**Crystals of space group Immm and their minimum direct gaps**

Listed here are 14 crystals of space group Immm together with their minimum direct gaps. The calculations used PW91 as implemented in FLEUR. Geometries come from a prior relaxation with PBEsol. The mean atomic mass is not a calculated result. It follows from the formula.

```
crystal,mean atomic mass (u),minimum direct gap (eV)
NaLi2F3,15.64,7.65
Si3GeO8,23.74,3.94
Mg2ZnO3,27.00,3.63
Li2PdO2,30.46,1.85
SiGe3O8,31.16,2.31
TiGe3O8,32.81,1.73
Sc2Al2InN5,32.87,1.63
Zr2TiO6,36.26,1.86
Li2AgCl3,38.02,3.64
Ge3SnO8,38.72,1.24
Sc3In2N5,43.45,1.16
HfGe3O8,43.70,1.68
Hf2TiSnO8,54.30,1.95
YIn2N3,60.09,0.70
```

- The minimum direct gap is largest for NaLi2F3 and smallest for YIn2N3, at 7.65 eV and 0.70 eV respectively.
- As a rule, the entries with a larger minimum direct gap are those with a lower mean atomic mass.
- Compare Li2AgCl3 with Li2PdO2. Li2AgCl3 has the larger minimum direct gap, 3.64 eV against 1.85 eV, and still its mean atomic mass of 38.02 u is higher than the 30.46 u of Li2PdO2.
- Split by whether they contain lithium, the crystals differ in mean minimum direct gap: 4.38 eV for those 3, 1.98 eV for the others.